Density of states near the Fermi level and maximum atomic spin moment calculated for point defects in crystals that contain silicon

For each of 6 point defects in crystals that contain silicon, the following table gives the density of states near the Fermi level and maximum atomic spin moment as calculated with r2SCAN in VASP 6.6.1. The geometries used here come from an earlier relaxation with PBEsol.

| crystal | crystal structure | defect | DOS within 0.4 eV of the Fermi level (states/eV per atom) | max. spin moment of an atom (μB) |
|---|---|---|---|---|
| Si2Ge3Sn | P3m1 | V-doped, cell of 24 atoms | 0.163 | 1.6 |
| Fe5SiB2 | I4/mcm | Ge-doped, cell of 32 atoms | 0.555 | 2.5 |
| Fe11Si5 | Pm-3m | Co-doped, cell of 32 atoms | 0.654 | 2.8 |
| Ti3VSi4 | Pmmm | 16.7% Mn | 0.597 | 2.9 |
| ZrCoNiSi2 | I-4m2 | Sc-doped, cell of 25 atoms | 0.431 | 0.9 |
| Mn5Si3 | P6_3/mcm | Co-doped, cell of 32 atoms | 0.583 | 3.0 |

With 3.0 μB, Co-doped Mn5Si3 shows the largest maximum atomic spin moment in the table, while the smallest maximum atomic spin moment, 0.9 μB, belongs to Sc-doped ZrCoNiSi2. In most cases, a higher density of states near the Fermi level goes together with a larger maximum atomic spin moment. This does not hold for Co-doped Fe11Si5 compared with Co-doped Mn5Si3. With a higher density of states near the Fermi level, 0.654 states/eV per atom versus 0.583 states/eV per atom, Co-doped Fe11Si5 nonetheless has a smaller maximum atomic spin moment, 2.8 μB versus 3.0 μB.